# Results for crystals of space group R-3m that contain fluorine: calculated minimum direct gaps

Listed below are the minimum direct gaps of 12 crystals of space group R-3m that contain fluorine, as obtained from calculations at the PBEsol level with FLEUR. The crystal structures used in these calculations had previously been relaxed with PBE. The mean atomic mass given in the table is not a calculated quantity. It follows directly from the chemical formula.

| crystal | mean atomic mass (u) | minimum direct gap (eV) |
|---|---|---|
| LiHF2 | 11 | 8.15 |
| SrCaF4 | 34 | 6.77 |
| BaCaF4 | 42 | 6.43 |
| SrPbF4 | 62 | 4.91 |
| BaPbF4 | 70 | 4.84 |
| LiGaF4 | 25 | 4.63 |
| LiInF4 | 33 | 4.02 |
| Cs2IF | 103 | 3.45 |
| Cs2HF | 71 | 3.30 |
| LiAgF2 | 38 | 2.96 |
| Ca2NF | 28 | 1.89 |
| Sr2NF | 52 | 1.47 |

Within this set, the minimum direct gap offers no reliable guide to the mean atomic mass. With a minimum direct gap of 8.15 eV, LiHF2 stands at the top of the set. Sr2NF stands at the bottom, with 1.47 eV.